**Calculated values of formation energy, volume per atom and density for crystals of space group Pmm2 that contain phosphorus**

This table holds calculated values, not measured ones: the formation energy, volume per atom and density of 11 crystals of space group Pmm2 that contain phosphorus, obtained with PET-MAD-S 1.6 in UPET. I did not calculate the mean atomic mass. It comes directly from the chemical formula.

| crystal | formation energy (eV/atom) | volume per atom (Å³) | density (g/cm³) | mean atomic mass (u) |
|---|---|---|---|---|
| In4As3P | -0.377 | 27.710 | 5.4 | 89.38 |
| GaIn3BiP3 | -0.247 | 26.724 | 5.6 | 89.51 |
| AlGa3Sb3P | -0.285 | 26.638 | 4.9 | 79.05 |
| Ga4Sb3P | -0.264 | 26.503 | 5.3 | 84.39 |
| In4AsP3 | -0.374 | 26.378 | 4.9 | 78.39 |
| Al4As3P | -0.642 | 22.307 | 3.4 | 45.46 |
| Ga4As3P | -0.458 | 22.146 | 5.0 | 66.83 |
| LuSbPNF2 | -1.753 | 16.102 | 6.5 | 63.28 |
| TaNbP2 | -1.063 | 15.857 | 8.8 | 83.95 |
| AlAuPt10AsP | -0.384 | 15.654 | 17.3 | 162.90 |
| TaWMo4P6 | -0.685 | 14.665 | 8.8 | 77.87 |

Crystals with a larger volume per atom mostly have a higher formation energy as well. Compare In4As3P with Ga4Sb3P. Although In4As3P has the larger volume per atom, 27.710 Å³ against 26.503 Å³, its formation energy of -0.377 eV/atom is lower than that of Ga4Sb3P, -0.264 eV/atom.

Comparing Al4As3P with AlAuPt10AsP gives another exception. With 22.307 Å³ against 15.654 Å³, the volume per atom of Al4As3P is larger, whereas its formation energy is lower: -0.642 eV/atom against -0.384 eV/atom. Of all the crystals here, GaIn3BiP3 has the highest formation energy (-0.247 eV/atom), while LuSbPNF2 has the lowest (-1.753 eV/atom). The volume per atom of LuSbPNF2 (16.102 Å³) is close to that of TaNbP2 (15.857 Å³). Their formation energies, however, differ clearly, at -1.753 eV/atom and -1.063 eV/atom.